## Computed values of minimum optical phonon frequency, volume per atom and maximum zone-centre phonon frequency without LO shift in crystals that contain sodium

The workflow computed minimum optical phonon frequency, volume per atom and maximum zone-centre phonon frequency without LO shift for 13 crystals that contain sodium. It used PET-MAD-S 1.6 as the method and UPET as the program. The results are collected in the following table. Unlike the other values, the mean atomic mass requires no calculation. The formula determines it.

```
crystal               min. optical phonon at Γ (cm⁻¹)  mean atomic mass (u)  volume per atom (Å³)  max. phonon at Γ, no LO shift (cm⁻¹)
Na6BiN (P-6m2)                                -139.41                    45                 23.83                                281.41
NaLiB2H8 (Amm2)                               -138.21                     5                  8.80                               2514.74
KNa2InF6 (Fm-3m)                              -133.94                    31                 18.20                                549.59
KNa2SbCl6 (P4/m)                              -122.78                    42                 30.75                                356.29
Na2IN (P-6m2)                                   28.63                    47                 25.02                               1458.11
Na3Li3Bi2 (P3m1)                                34.82                    63                 26.02                                304.94
NaAlTe2 (I-42d)                                 38.64                    76                 33.77                                329.73
Na2AuP (Cmcm)                                   55.90                    68                 21.54                                344.55
Na2O (rutile)                                   58.17                    21                 16.32                                360.20
NaBiSe2 (R-3m)                                  65.83                    97                 27.07                                169.21
NaSrSb (P-62m)                                  79.33                    77                 31.70                                198.54
NaBi (P4/mmm)                                  109.68                   116                 28.32                                165.53
NaAgO (half-Heusler)                           126.66                    49                 14.66                                244.42
```

The data show an inverse tendency. A higher maximum zone-centre phonon frequency without LO shift generally comes with a lower minimum optical phonon frequency. The tendency does not hold for every pair. For Na2O, the maximum zone-centre phonon frequency without LO shift is higher than for Na6BiN (360.20 cm⁻¹ and 281.41 cm⁻¹), but the minimum optical phonon frequency is higher (58.17 cm⁻¹ and -139.41 cm⁻¹). KNa2SbCl6 and Na2O stand close together in maximum zone-centre phonon frequency without LO shift, at 356.29 cm⁻¹ and 360.20 cm⁻¹. In minimum optical phonon frequency they are clearly apart, at -122.78 cm⁻¹ and 58.17 cm⁻¹. Read negative phonon frequencies as imaginary frequencies. Their presence shows that the structure is not stable in the form calculated.